We run VASP 6.6.1 with PBE on 11 films that contain tellurium and report their calculated surface energy, ionisation energy and minimum direct gap in the table.

\begin{tabular}{lrrrrr}
\hline
crystal & crystal structure & film & surface energy (J/m²) & ionisation energy (eV) & minimum direct gap (eV) \\
\hline
BeCdTeSe(11-20) & P3m1 & 10.4 Å & 0.21 & 5.51 & 1.65 \\
SnPb4Te4Se(11-20) & R3m & 9.1 Å & 0.21 & 4.73 & 0.93 \\
ZnTe(10-10) & wurtzite & 7.5 Å & 0.20 & 5.26 & 1.73 \\
Zn5Te2Se2S(11-20) & R3m & 6.2 Å & 0.26 & 5.54 & 1.83 \\
BeTe(11-20) & wurtzite & 4.0 Å & 0.29 & 5.91 & 2.89 \\
Zn5TeSeS3(100) & Imm2 & 8.0 Å & 0.30 & 5.19 & 1.41 \\
MgTe(10-10) & P6\_422 & 6.5 Å & 0.30 & 5.33 & 2.20 \\
Sb2Te2Se(010) & Pm & 14.7 Å & 0.30 & 4.89 & 0.45 \\
HgTe(110) & zinc blende & 4.7 Å & 0.07 & 5.07 & 1.25 \\
Hg5Te3Se2(11-20) & R3m & 4.6 Å & 0.06 & 5.20 & 1.19 \\
Mg2CdHgTe4(010) & Cm & 11.7 Å & 0.23 & 5.44 & 1.45 \\
\hline
\end{tabular}

Of all entries, BeTe(11-20) has the largest minimum direct gap, at 2.89 eV, and Sb2Te2Se(010) has the smallest, at 0.45 eV. Where the ionisation energy is higher, the minimum direct gap is usually larger too. One exception involves BeCdTeSe(11-20) and MgTe(10-10). The ionisation energy of BeCdTeSe(11-20) is higher (5.51 eV against 5.33 eV), but its minimum direct gap is smaller (1.65 eV against 2.20 eV). Another exception involves Mg2CdHgTe4(010) and ZnTe(10-10). Although the ionisation energy of Mg2CdHgTe4(010) is higher (5.44 eV against 5.26 eV), the minimum direct gap of Mg2CdHgTe4(010) is smaller than that of ZnTe(10-10) (1.45 eV against 1.73 eV). Splitting the table, we find a mean minimum direct gap of 1.24 eV for the 6 crystals that contain selenium and of 1.90 eV for all others.